# Calculated density and mean nearest-neighbour distance for crystals of space group P-6m2 that contain carbon

Below you'll find density and mean nearest-neighbour distance of 14 crystals of space group P-6m2 that contain carbon, as calculated with PBEsol in VASP.

| crystal | density (g/cm³) | mean nearest-neighbour distance (Å) |
|---|---|---|
| Cs2GeCS | 4.833 | 2.680 |
| MgZrInC | 5.581 | 2.478 |
| Zr4HgGeC2 | 8.155 | 2.460 |
| Zr6AlSiC4 | 5.907 | 2.385 |
| Hf6AlSiC4 | 11.135 | 2.352 |
| HfAlWC | 11.527 | 2.335 |
| HfTa8AlC6 | 13.790 | 2.283 |
| Zr3CN2 | 7.155 | 2.273 |
| Ta2Nb3C5 | 10.260 | 2.256 |
| Ti6AlSiC4 | 4.468 | 2.202 |
| Nb4CrC2N3 | 7.911 | 2.166 |
| Cr2CN | 6.798 | 2.004 |
| AlCu2BC2 | 5.274 | 1.999 |
| RbCaCO3F | 3.272 | 1.793 |

The highest density in the table belongs to HfTa8AlC6 at 13.790 g/cm³, and the lowest to RbCaCO3F at 3.272 g/cm³. There's no obvious connection between mean nearest-neighbour distance and density in these numbers. The 3 crystals that contain hafnium have a mean density of 12.151 g/cm³, the others one of 6.329 g/cm³. With mean nearest-neighbour distance values of 2.385 Å and 2.352 Å, Zr6AlSiC4 and Hf6AlSiC4 are nearly matched, whereas their density comes out at 5.907 g/cm³ and 11.135 g/cm³.